Using VASP at the r2SCAN+D3(BJ) level, we obtained the density and lattice parameter a of 11 crystals of the NiAs type, as listed below. The column of mean atomic masses follows from the composition alone and required no calculation.

| crystal | mean atomic mass (u) | density (g/cm³) | a (Å) |
|---|---|---|---|
| GeC | 42.3 | 6.79 | 3.043 |
| LuS | 103.5 | 8.87 | 3.658 |
| GaS | 50.9 | 4.79 | 3.560 |
| GaTe | 98.7 | 6.56 | 4.043 |
| AuSn | 157.8 | 11.68 | 4.322 |
| BeS | 20.5 | 2.81 | 3.279 |
| BeSe | 44.0 | 5.03 | 3.490 |
| CdS | 72.2 | 5.91 | 3.821 |
| CdSe | 95.7 | 6.93 | 3.996 |
| GaSe | 74.3 | 6.05 | 3.758 |
| InTe | 121.2 | 6.71 | 4.271 |

Across the table, mean atomic mass and lattice parameter a broadly rise together. For LuS and CdS, the trend does not hold: the mean atomic mass is 103.5 u for LuS and 72.2 u for CdS, whereas the lattice parameter a is 3.658 Å and 3.821 Å, respectively, so the lattice parameter a of LuS is smaller. A steady rise of the lattice parameter a is seen when one element is replaced by the next heavier one of its group: GaS 3.560 Å, GaSe 3.758 Å, GaTe 4.043 Å.